### Values of maximum atomic spin moment and maximum gap near the Fermi level for point defects in crystals that contain tin

Each of the 11 point defects in crystals that contain tin below is given with its maximum atomic spin moment and maximum gap near the Fermi level. These were calculated with LAK in VASP 6.6.1. All calculations start from structures relaxed with PBEsol.

| crystal | crystal structure | defect | max. spin moment of an atom (μB) | max. gap near the Fermi level (eV) |
|---|---|---|---|---|
| Cu2ZnSnS4 | I-4 | Co-doped, cell of 32 atoms | 2.1 | 0.700 |
| Si2SnO6 | C2/c | Si vacancy, cell of 35 atoms | 1.1 | 1.767 |
| Sn3N4 | P31c | Sn vacancy (site 1 of 2), cell of 27 atoms | 0.9 | 0.589 |
| Si2Ge3SnN8 | Pm | Ge vacancy (site 2 of 3), cell of 27 atoms | 0.7 | 1.141 |
| GeSnO4 | Cmmm | Ge vacancy, cell of 23 atoms | 0.5 | 2.266 |
| Ge3Sn3N8 | R3 | C-doped, cell of 28 atoms | 0.4 | 1.467 |
| Sr2SnS4 | Ama2 | 12.5% Cl | 0.4 | 1.026 |
| ZrSn3S8 | R-3m | P-doped, cell of 24 atoms | 0.3 | 0.723 |
| Ba2SrSn3O9 | P4/mmm | Ga-doped, cell of 30 atoms | 0.1 | 2.317 |
| Mg2SiSnN4 | I-4 | In-doped, cell of 32 atoms | 0.1 | 2.441 |
| Hf2SiSnO8 | I-4m2 | Y-doped, cell of 24 atoms | 0.1 | 4.105 |

Most pairs of crystals follow one pattern. The one with the larger maximum gap near the Fermi level has the smaller maximum atomic spin moment. An exception is the Si vacancy in Si2SnO6. It has a larger maximum gap near the Fermi level than P-doped ZrSn3S8 (1.767 eV and 0.723 eV), yet a larger maximum atomic spin moment (1.1 μB and 0.3 μB).